Crystals that contain titanium and their computed density and net spin moment per atom

The table below lists 9 crystals that contain titanium together with their density and net spin moment per atom, all of which were calculated with PBEsol in Quantum ESPRESSO 7.5.

```
crystal      structure  density (g/cm³)  net moment per atom (μB)
NaTiV2O6            Cm             3.74                     0.300
Ti3InO6             R3             5.38                     0.288
TiVO4             Pnc2             4.58                     0.167
CaTi4Cu3O12       Im-3             5.11                     0.142
NaTi2O4           Pnma             4.18                     0.137
Ti2TaVSe8         Cmm2             6.14                     0.132
HfTi2WO8            P2             6.59                     0.123
ZrHfTiNbO8          Pm             6.84                     0.083
TiRuO4          Pmn2_1             5.68                     0.011
```

If we order the crystals by density, we see that those with a higher density mostly have a smaller net spin moment per atom, though not in every case. Compare Ti3InO6 with NaTi2O4: Ti3InO6 has the higher density, 5.38 g/cm³ against 4.18 g/cm³, while its net spin moment per atom of 0.288 μB is larger than the 0.137 μB of NaTi2O4. The two ends of the table in net spin moment per atom are NaTiV2O6, with 0.300 μB, and TiRuO4, with 0.011 μB, the former having the largest net spin moment per atom and the latter the smallest net spin moment per atom.